Elemental crystals: calculated volume per atom and density

Here are the volume per atom and density I got for 12 elemental crystals. All values were calculated in VASP with PBEsol.

| crystal | structure | volume per atom (Å³) | density (g/cm³) |
|---|---|---|---|
| K | I4_1/amd | 71.24 | 0.9 |
| Sr | bcc | 50.96 | 2.9 |
| Br | diamond | 40.23 | 3.3 |
| La | hcp | 34.50 | 6.7 |
| Bi | P2_1/m | 33.41 | 10.4 |
| Br | R-3 | 32.12 | 4.1 |
| Se | diamond | 30.17 | 4.3 |
| Tl | bcc | 28.58 | 11.9 |
| Au | diamond | 27.29 | 12.0 |
| N | P6_3/mmc | 26.70 | 0.9 |
| Ga | hcp | 17.82 | 6.5 |
| O | diamond | 10.19 | 2.6 |

The smallest volume per atom belonged to O (10.19 Å³) and the largest volume per atom to K (71.24 Å³). In this table the volume per atom and the density showed no clear relation. Density is the mean atomic mass divided by the volume per atom. With the mass in u and the volume in Å³, multiplying by 1.6605 gives g/cm³.